For 10 crystals of three elements, we calculated the bulk modulus, density, Debye temperature and mean nearest-neighbour distance with SevenNet-l3i5 in SevenNet, and the results are gathered in the table below.

\begin{tabular}{lrrrrr}
\hline
crystal & structure & bulk modulus (GPa) & density (g/cm³) & elastic Debye temperature (K) & mean nearest-neighbour distance (Å) \\
\hline
RbIn6Ni4 & P-6m2 & 60.7 & 7.55 & 186 & 2.69 \\
AlInSe3 & R32 & 64.8 & 5.27 & 216 & 2.62 \\
Ti2FeS4 & spinel & 99.2 & 3.71 & 252 & 2.31 \\
ScTaO4 & Pmn2\_1 & 108.3 & 4.03 & 304 & 1.92 \\
Sc3TiO6 & P-62m & 109.9 & 3.23 & 453 & 1.97 \\
VNiSb & half-Heusler & 124.4 & 7.47 & 309 & 2.56 \\
FeSiGe & I4/mmm & 126.8 & 6.50 & 417 & 2.36 \\
Y3GaO6 & R3 & 138.7 & 5.31 & 456 & 2.12 \\
CoNiPt4 & P4/mmm & 217.2 & 18.01 & 302 & 2.60 \\
Cr8B3C & P422 & 287.2 & 6.83 & 677 & 2.15 \\
\hline
\end{tabular}

- Crystals with a higher Debye temperature mostly have a higher bulk modulus as well, although this is a tendency rather than a strict rule.
- Compare Sc3TiO6 with CoNiPt4. Although the Debye temperature of Sc3TiO6 (453 K) is higher than that of CoNiPt4 (302 K), the bulk modulus of Sc3TiO6 (109.9 GPa) is lower than that of CoNiPt4 (217.2 GPa).
- ScTaO4 and CoNiPt4 have nearly the same Debye temperature (304 K and 302 K), yet their values of bulk modulus differ clearly: 108.3 GPa against 217.2 GPa.